The table lists 19 films with (001) faces that contain indium with their surface energy and mean nearest-neighbour distance. All values were calculated with PET-OMat-S in UPET.

\begin{tabular}{lrrrr}
\hline
crystal & crystal structure & film & surface energy (J/m²) & mean nearest-neighbour distance (Å) \\
\hline
InI(001) & Cmcm & 11.7 Å & 0.108 & 3.24 \\
In2Ni3Bi2(001) & C2/m & 15.4 Å & 0.681 & 2.63 \\
In(001) & fcc & 12.0 Å & 0.304 & 3.36 \\
In2Ni3Sb2(001) & C2/m & 10.3 Å & 0.885 & 2.57 \\
InSb(001) & Pa-3 & 4.0 Å & 0.217 & 2.84 \\
AlGaInN3(001) & P2\_1 & 14.6 Å & 1.823 & 1.93 \\
Ta4InTe4Se4(001) & F-43m & 11.2 Å & 0.182 & 2.63 \\
SrIn2Pt(001) & Cmcm & 4.0 Å & 0.776 & 2.89 \\
Sc4InN5(001) & I4/m & 6.8 Å & 1.033 & 2.21 \\
GaInO3(001) & C2/m & 11.8 Å & 1.280 & 1.92 \\
In2AsP(001) & P2\_13 & 3.7 Å & 0.257 & 2.56 \\
Ca2InN(001) & Cmcm & 7.5 Å & 0.532 & 2.52 \\
InP(001) & rock salt & 13.6 Å & 0.304 & 2.70 \\
InTe(001) & rock salt & 12.6 Å & 0.137 & 3.06 \\
ScInO3(001) & C2/m & 13.3 Å & 0.710 & 2.10 \\
InN(001) & rock salt & 11.8 Å & 0.671 & 2.33 \\
In2B(001) & Pnnm & 9.5 Å & 0.639 & 2.34 \\
Na2InCuP2(001) & P-4m2 & 14.2 Å & 0.221 & 2.74 \\
In2WO6(001) & P4\_2/mnm & 19.3 Å & 1.157 & 2.00 \\
\hline
\end{tabular}

The surface energy mostly falls as the mean nearest-neighbour distance rises. Crystals with a larger mean nearest-neighbour distance usually show a lower surface energy. SrIn2Pt(001) and In2AsP(001) go against this tendency. SrIn2Pt(001) has the larger mean nearest-neighbour distance of the two (2.89 Å against 2.56 Å). Yet its surface energy is higher (0.776 J/m² against 0.257 J/m²). In(001) has the largest mean nearest-neighbour distance, with 3.36 Å. GaInO3(001) has the smallest, with 1.92 Å.